Computed values of formation energy, lattice parameter a and band gap on the k-point mesh for crystals of space group P321 that contain fluorine

I used VASP with PBE+U to calculate the formation energy, lattice parameter a and band gap on the k-point mesh of 11 crystals of space group P321 that contain fluorine. The table collects the results. A gap below 0.1 eV counts as zero.

| crystal | formation energy (eV/atom) | a (Å) | gap on the k-point mesh (eV) |
|---|---|---|---|
| Cr2Ag6GeF18 | -2.13 | 9.56 | 0.0 |
| Mn2AgF6 | -2.46 | 9.47 | 0.1 |
| ScCoAgF6 | -2.92 | 9.39 | 2.8 |
| Na6TiCr2F18 | -3.12 | 9.32 | 1.9 |
| NaCdFeF6 | -2.72 | 9.31 | 3.8 |
| GaCoAgF6 | -2.32 | 9.20 | 1.6 |
| LiMnInF6 | -2.96 | 9.17 | 2.9 |
| LiMnGaF6 | -3.04 | 8.79 | 3.7 |
| AlNiCuF6 | -2.69 | 8.73 | 0.4 |
| LiFeNiF6 | -2.68 | 8.70 | 3.9 |
| LiMnAlF6 | -3.45 | 8.61 | 4.8 |

Where the lattice parameter a is larger, the band gap on the k-point mesh tends to be smaller. One deviation concerns NaCdFeF6 and AlNiCuF6: with 9.31 Å against 8.73 Å, NaCdFeF6 has the larger lattice parameter a, yet its band gap on the k-point mesh, 3.8 eV, is larger than the 0.4 eV of AlNiCuF6.

ScCoAgF6 and GaCoAgF6 also go against the tendency: ScCoAgF6 has the larger lattice parameter a (9.39 Å against 9.20 Å), yet its band gap on the k-point mesh is larger than that of GaCoAgF6 (2.8 eV against 1.6 eV). Separating out the 4 crystals that contain lithium gives a mean lattice parameter a of 8.82 Å for them and 9.28 Å for the rest. One element changes down its group in LiMnAlF6 8.61 Å, LiMnGaF6 8.79 Å, LiMnInF6 9.17 Å, and each time the lattice parameter a goes up. The lattice parameter a of Cr2Ag6GeF18, 9.56 Å, is the largest in the table, and that of LiMnAlF6, 8.61 Å, is the smallest.